### Computed density, band gap and formation energy, crystals that contain oxygen

Calculated density, band gap and formation energy for 12 crystals that contain oxygen are tabulated here. Method: PBE+D3(BJ), program: unnamed code.

| crystal | structure | density (g/cm³) | band gap (eV) | formation energy (eV/atom) |
|---|---|---|---|---|
| ZrO2 | CdI2 type | 4.823 | 4.0 | -3.2083 |
| Ba2NbAlO6 | Fm-3m | 6.424 | 3.1 | -3.0302 |
| HfWSi2O8 | C2/m | 6.147 | 0.0 | -2.5208 |
| V2O5 | P-1 | 3.246 | 1.9 | -2.2249 |
| Ga4GeO8 | C2/m | 5.510 | 2.2 | -1.8453 |
| VWMo2TeO7 | Cm | 7.010 | 0.0 | -1.6791 |
| LiSiH3O3 | Pna2_1 | 1.766 | 4.6 | -1.3916 |
| Zn3Sn5O8 | P4mm | 5.616 | 0.0 | -1.2031 |
| VWMo2S6O2 | Cm | 5.587 | 0.0 | -1.1906 |
| LiGeH3O3 | Pna2_1 | 2.702 | 3.6 | -1.1148 |
| ZnHgSn2O4 | P4/nmm | 7.560 | 0.0 | -0.9292 |
| In2CdGeO4 | P-3m1 | 6.463 | 0.0 | -0.8956 |

Where the density is higher, the band gap is smaller in most cases. Not every pair follows this. For Ba2NbAlO6 the density is 6.424 g/cm³, for VWMo2S6O2 it is 5.587 g/cm³, yet the band gap of Ba2NbAlO6, at 3.1 eV, is larger than the 0.0 eV of VWMo2S6O2. With almost equal density, 5.510 g/cm³ for Ga4GeO8 and 5.587 g/cm³ for VWMo2S6O2, the two still differ clearly in band gap, at 2.2 eV and 0.0 eV. The density spans 1.766 g/cm³ (LiSiH3O3) to 7.560 g/cm³ (ZnHgSn2O4).

Some of these crystals exist only on paper, and the calculations do not tell which of them can be made.